# Crystals of space group I4/mmm: net spin moment per atom, volume per atom and formation energy

For this table I ran the unnamed code with LDA on 6 crystals of space group I4/mmm and took their net spin moment per atom, volume per atom and formation energy from the output. Keep in mind that the mean atomic mass is not a computed result. It is fixed by the composition. Keep in mind that volumes from LDA tend to be a little smaller than measured ones, which makes the densities slightly too high.

\begin{tabular}{lrrrr}
\hline
crystal & net moment per atom (μB) & volume per atom (Å³) & formation energy (eV/atom) & mean atomic mass (u) \\
\hline
AlFe7 & 1.54 & 10.563 & -0.11 & 52.2 \\
Ca2Cu3Cl2O4 & 0.04 & 14.751 & -1.72 & 36.9 \\
CoPt2 & 0.84 & 13.340 & -0.07 & 149.7 \\
Cr2Pd5Pt & 0.61 & 13.706 & -0.05 & 103.9 \\
NiPt2 & 0.26 & 13.228 & -0.06 & 149.6 \\
Sr2Cu3Cl2O4 & 0.05 & 16.039 & -1.75 & 45.5 \\
\hline
\end{tabular}

The formation energy ranges from −1.75 eV/atom for Sr2Cu3Cl2O4 up to −0.05 eV/atom for Cr2Pd5Pt. Where the mean atomic mass is higher, the formation energy is mostly higher as well. CoPt2 and Cr2Pd5Pt don't fit the trend. Although CoPt2 has the higher mean atomic mass (149.7 u versus 103.9 u), its formation energy is lower: −0.07 eV/atom against −0.05 eV/atom. If I take only the 3 crystals that contain platinum, the formation energy averages −0.06 eV/atom. The others average −1.19 eV/atom.